**Summary of electron–phonon coupling constant and shear modulus in crystals that contain platinum**

Using the unnamed code with r2SCAN, we computed the electron–phonon coupling constant and shear modulus of 13 crystals that contain platinum. The table summarizes the results.

| crystal | structure | electron–phonon coupling λ | shear modulus (GPa) |
|---|---|---|---|
| PtWGe2 | Heusler | 0.33 | 69.60 |
| CoPtSi | half-Heusler | 0.15 | 83.78 |
| GaAgPtRu | F-43m | 0.43 | 47.54 |
| ZnPt | P4/mmm | 0.16 | 72.02 |
| PtGe2 | Pnnm | 0.45 | 60.53 |
| AlAgPtRu | F-43m | 0.43 | 58.31 |
| ZnPt3 | Cu3Au type | 0.57 | 75.17 |
| In2Pt | antifluorite | 0.34 | 31.32 |
| AlCuPt | P3m1 | 0.39 | 57.58 |
| LaPt2 | cubic Laves | 0.21 | 64.49 |
| InPt3 | Cu3Au type | 0.43 | 70.59 |
| CuAgPt | half-Heusler | 0.13 | 27.09 |
| PtSi2 | Pnnm | 0.42 | 77.39 |

Within this set, electron–phonon coupling constant and shear modulus appear unrelated.